Mean nearest-neighbour distance, maximum atomic spin moment and band gap of crystals that contain oxygen from calculation

All values of mean nearest-neighbour distance, maximum atomic spin moment and band gap in the table refer to 8 crystals that contain oxygen and were computed with VASP at the PBE level.

```
crystal     structure  mean nearest-neighbour distance (Å)  max. spin moment of an atom (μB)  band gap (eV)
MnPd6O8         Fm-3m                                 2.10                              2.80          0.000
BaSr2Ru3O9     P4/mmm                                 2.15                              1.39          0.000
LaCoAsO        P4/nmm                                 2.36                              0.55          0.000
MgCdCo4O6          Cm                                 1.99                              2.53          0.000
SrMn2O3          Cmmm                                 2.07                              3.47          0.000
Mn2TeO          P-6m2                                 2.46                              3.92          0.000
Y2MnFeO6        Fm-3m                                 2.05                              3.41          0.000
V3SnO8           Immm                                 1.95                              1.19          0.000
```

The largest mean nearest-neighbour distance in the table is found for Mn2TeO, at 2.46 Å, and the smallest for V3SnO8, at 1.95 Å. Within this table, the mean nearest-neighbour distance and the maximum atomic spin moment show no clear relation to each other.